**Computed outward shift of the neighbours, defect formation energy, maximum shift of a host atom and maximum gap near the Fermi level of selected point defects in crystals that contain tin**

The table below lists the outward shift of the neighbours, defect formation energy, maximum shift of a host atom and maximum gap near the Fermi level of 13 point defects in crystals that contain tin, as calculated with PBEsol in the unnamed code.

```
crystal	crystal structure	defect	mean outward shift of neighbours (Å)	defect formation energy (eV)	max. shift of a host atom (Å)	max. gap near the Fermi level (eV)
Si4SnC5	R3m	C-on-Si antisite (site 2 of 4), cell of 30 atoms	-0.223	4.17	0.232	0.35
Si4GeSnC4	I-4	Si-on-Sn antisite, cell of 40 atoms	-0.221	-1.00	0.222	0.91
GeSn3O8	Cmmm	Ge-on-Sn antisite (site 1 of 2), cell of 48 atoms	-0.117	0.40	0.122	0.72
SiGe4SnN8	R3m	N vacancy (next to 2 Ge, 1 Si and 1 Sn), cell of 27 atoms	-0.008	2.37	0.388	0.41
Mg2SnS3	Immm	S vacancy (site 1 of 2), cell of 29 atoms	0.001	2.92	0.384	0.49
ZrHf2Sn3N8	P1	Zr-on-Sn antisite (site 2 of 3), cell of 28 atoms	0.005	-3.85	0.049	1.51
Ba2TiSnO6	Fm-3m	O vacancy, cell of 29 atoms	0.011	3.79	0.247	1.85
Ba4Zr3SnO12	P4/mmm	O vacancy (site 2 of 5), cell of 39 atoms	0.027	6.54	0.209	2.35
MgZnSn2O6	R3	O vacancy (site 1 of 2), cell of 39 atoms	0.028	3.86	0.255	1.57
Al2Cd3SnO8	Cm	Cd vacancy (site 2 of 3), cell of 27 atoms	0.076	5.23	0.112	0.94
Mg4Si2GeSnN8	P1	Mg vacancy (site 2 of 4), cell of 31 atoms	0.090	6.72	0.217	2.14
MgCdSiSnO6	R3	Cd-on-Sn antisite, cell of 70 atoms	0.099	4.69	0.148	2.06
SnO2	Pbca	Sn vacancy, cell of 47 atoms	0.109	12.18	0.517	0.96
```

The defect formation energy ranges from -3.85 eV for the Zr-on-Sn antisite in ZrHf2Sn3N8 to 12.18 eV for the Sn vacancy in SnO2. In general, a higher defect formation energy goes together with a larger outward shift of the neighbours in this set, although the relation is not strict. An exception is the C-on-Si antisite in Si4SnC5 compared with the Zr-on-Sn antisite in ZrHf2Sn3N8: its defect formation energy is higher, 4.17 eV against -3.85 eV, yet its outward shift of the neighbours, -0.223 Å, is smaller than the 0.005 Å of the Zr-on-Sn antisite in ZrHf2Sn3N8.

The energies listed apply to neutral defects, where atoms are exchanged with the pure elements.